### The band gap and mean nearest-neighbour distance of films that contain sulfur

This table brings together 15 films that contain sulfur and their band gap and mean nearest-neighbour distance. The numbers come from PBEsol calculations run in GPAW 26.7.0.

| crystal | crystal structure | film | band gap (eV) | mean nearest-neighbour distance (Å) |
|---|---|---|---|---|
| BaCa2S3(11-20) | P-3m1 | 8.3 Å | 2.1 | 2.77 |
| BaSnS2(010) | P2_1/c | 12.1 Å | 1.7 | 2.68 |
| InTlS2(11-20) | P6_3/mmc | 7.7 Å | 1.4 | 2.65 |
| Sn2SeS(11-20) | R-3m | 4.1 Å | 1.2 | 2.65 |
| SnS(110) | rock salt | 12.2 Å | 0.5 | 2.65 |
| ZnCd2Te2S(11-20) | P3m1 | 6.5 Å | 1.6 | 2.54 |
| Sc2GeS4(100) | I-4m2 | 7.8 Å | 0.6 | 2.46 |
| MgCdSeS(11-20) | P3m1 | 4.2 Å | 2.8 | 2.43 |
| Au3SeS2(10-10) | – | 10 Å, Se at the surface | 0.0 | 2.40 |
| ZnHgSeS(11-20) | P3m1 | 6.0 Å | 1.6 | 2.38 |
| Zn3SeS2(100) | Imm2 | 5.8 Å | 2.2 | 2.29 |
| ZnS(110) | zinc blende | 9.5 Å | 2.4 | 2.28 |
| AlGaS3(010) | C2/m | 7.2 Å | 1.1 | 2.26 |
| MgS2(11-20) | R-3m | 3.9 Å | 1.7 | 2.21 |
| HfSO(001) | P2_13 | 8.5 Å | 2.1 | 2.15 |

Sorting by mean nearest-neighbour distance leaves the band gap scattered without a clear pattern. No crystal here goes above the mean nearest-neighbour distance of BaCa2S3(11-20), which is 2.77 Å, or below that of HfSO(001), which is 2.15 Å. ZnS(110) and AlGaS3(010) have nearly the same mean nearest-neighbour distance (2.28 Å and 2.26 Å), but their band gap differs clearly (2.4 eV against 1.1 eV).